In GPAW, with PBEsol, the Fermi velocity and density of states near the Fermi level were calculated for 10 crystals that contain tin, and the table reports the results. Relaxation of the crystal structures had been done beforehand with PBE. Mean atomic masses in the table follow directly from the formulas and are not results of the calculations.

| crystal | structure | mean Fermi velocity (×10⁵ m/s) | mean atomic mass (u) | DOS within 0.2 eV of the Fermi level (states/eV per atom) |
|---|---|---|---|---|
| VSiSnC | P3m1 | 2.46 | 52.44 | 0.54 |
| VTlSnC | P3m1 | 2.46 | 96.51 | 0.63 |
| V2GeSn | P3m1 | 3.00 | 73.31 | 1.14 |
| MnSn | P4/mmm | 4.85 | 86.82 | 0.76 |
| In2NiSn | Heusler | 5.72 | 101.76 | 0.58 |
| NiCu2Sn | Heusler | 7.19 | 76.12 | 0.45 |
| NiCuAgSn | F-43m | 7.99 | 87.20 | 0.42 |
| AgAuSn2 | P-3m1 | 10.21 | 135.56 | 0.38 |
| SnBi | I-4m2 | 10.53 | 163.84 | 0.54 |
| InCuSn | P3m1 | 10.59 | 99.03 | 0.36 |

Crystals with a higher density of states near the Fermi level mostly have a lower Fermi velocity. Compare MnSn and VSiSnC. Although the density of states near the Fermi level of MnSn is higher (0.76 states/eV per atom against 0.54 states/eV per atom), its Fermi velocity (4.85 ×10⁵ m/s) is higher than the 2.46 ×10⁵ m/s of VSiSnC. Averaged over the 3 crystals that contain vanadium, the density of states near the Fermi level comes to 0.77 states/eV per atom. For the others the mean is 0.50 states/eV per atom.